Point defects in crystals that contain gallium and their distance to the site's neighbours, maximum gap near the Fermi level and change in volume per atom

Let's start with the table. It has 9 point defects in crystals that contain gallium, and the distance to the site's neighbours, maximum gap near the Fermi level and change in volume per atom for each come from calculations with HSE06 in VASP.

```
crystal	crystal structure	defect	mean distance to neighbours (Å)	max. gap near the Fermi level (eV)	change in volume (%)
Ga2Te5	I4/m	Al-doped, cell of 56 atoms	2.641	1.669	0.08
InGaZnO4	R3m	Sb-doped, cell of 28 atoms	2.274	1.654	1.84
Ga2CuAgTe2Se2	C2	I-doped, cell of 40 atoms	2.848	1.019	1.44
GaInO3	P6_3/mmc	25% Al	1.890	3.318	-1.63
GaCuTe2	I-42d	Cd-doped, cell of 40 atoms	2.814	1.151	2.55
Ga2In3P5	I-4m2	10% Te	2.778	1.278	4.44
YGaO3	P6_3cm	Cd-doped, cell of 30 atoms	2.179	3.495	2.62
GaN	rock salt	6.25% Co	2.049	2.091	-1.12
GaP	zinc blende	B-doped, cell of 54 atoms	2.079	2.295	-1.93
```

A crystal with a larger distance to the site's neighbours here usually has a smaller maximum gap near the Fermi level, though it isn't a strict rule. If you compare Cd-doped YGaO3 with GaN with 6.25% Co, it goes against the trend. Cd-doped YGaO3 has the larger distance to the site's neighbours (2.179 Å against 2.049 Å), and still its maximum gap near the Fermi level (3.495 eV) is larger than that of GaN with 6.25% Co (2.091 eV). For maximum gap near the Fermi level, the two ends are Cd-doped YGaO3 at 3.495 eV and I-doped Ga2CuAgTe2Se2 at 1.019 eV.